**Phonon-limited resistivity at 300 K and lattice parameter c in a set of crystals of the NiAs type that contain tellurium**

Here I have collected phonon-limited resistivity at 300 K and lattice parameter c for 6 crystals of the NiAs type that contain tellurium. All values were calculated with r2SCAN, using the unnamed plane-wave code.

```
crystal  resistivity from phonons at 300 K (μΩ cm)  c (Å)
NiTe                                         19.19   5.29
CoTe                                         20.59   5.33
RhTe                                         25.31   5.69
PdTe                                         27.48   5.75
ScTe                                         45.12   6.90
LaTe                                         40.65   8.01
```

In most pairs of crystals, the one with the higher phonon-limited resistivity at 300 K also has the larger lattice parameter c. ScTe and LaTe go against this tendency. ScTe has the higher phonon-limited resistivity at 300 K (45.12 μΩ cm against 40.65 μΩ cm), yet its lattice parameter c is smaller (6.90 Å against 8.01 Å). ScTe has the highest phonon-limited resistivity at 300 K here, at 45.12 μΩ cm, and NiTe the lowest, at 19.19 μΩ cm.